The band gap and mean nearest-neighbour distance of crystals of two elements

We calculated the band gap and mean nearest-neighbour distance of 9 crystals of two elements using PBE+SOC as implemented in VASP 6.6.1. The table below collects the values. The mean atomic mass in the table was not a result of the calculations. It followed directly from the chemical formula.

```
crystal,structure,mean atomic mass (u),band gap (eV),mean nearest-neighbour distance (Å)
MgO,rock salt,20.2,4.5,2.1232
MgSe,rock salt,51.6,1.6,2.7525
InAg3,Cu3Au type,109.6,0.0,2.9929
MgTe,rock salt,76.0,0.1,2.9879
In2Pt,antifluorite,141.6,0.0,2.8020
TaW3,Ama2,183.1,0.0,2.6276
MgS,rock salt,28.2,2.7,2.6116
VRu,CsCl type,76.0,0.0,2.6006
SnSe,rock salt,98.8,0.2,3.0259
```

The band gap and the mean atomic mass tended to move in opposite directions in this table. One exception was SnSe compared with VRu. Its band gap was larger, at 0.2 eV versus 0.0 eV, but its mean atomic mass, at 98.8 u, was higher than the 76.0 u of VRu. The mean band gap was 2.2 eV for the 4 crystals that contain magnesium and 0.0 eV for the remainder.